Calculations with UPET at the PET-OMat-S level have now been completed for 8 crystals that contain silver, and the table gives their volume per atom, elastic constant C33 and longitudinal speed of sound.

| crystal | structure | volume per atom (Å³) | C33 (GPa) | longitudinal speed of sound (km/s) |
|---|---|---|---|---|
| NiAgSn2 | P-3m1 | 20.4 | 111.6 | 3.620 |
| FeAgPd6 | P4/mmm | 15.3 | 182.7 | 4.394 |
| Mn2ZnAg | P4/mmm | 15.1 | 113.1 | 4.245 |
| Ni3Ag4Ir | R3m | 14.7 | 218.1 | 4.315 |
| Al3Cu2Ag | P4/mmm | 14.5 | 111.1 | 4.718 |
| TiCu2Ag | I-4m2 | 14.5 | 147.2 | 4.539 |
| Ni3CuAg2 | P3m1 | 13.4 | 225.8 | 4.606 |
| AgPN2 | I-42d | 11.3 | 243.4 | 6.793 |

As a rule, a higher longitudinal speed of sound goes along with a smaller volume per atom in this table. Against this trend, FeAgPd6 has a higher longitudinal speed of sound than Mn2ZnAg (4.394 km/s and 4.245 km/s), but its volume per atom of 15.3 Å³ is larger than the 15.1 Å³ of Mn2ZnAg. The largest volume per atom in the table belongs to NiAgSn2, at 20.4 Å³, and the smallest to AgPN2, at 11.3 Å³.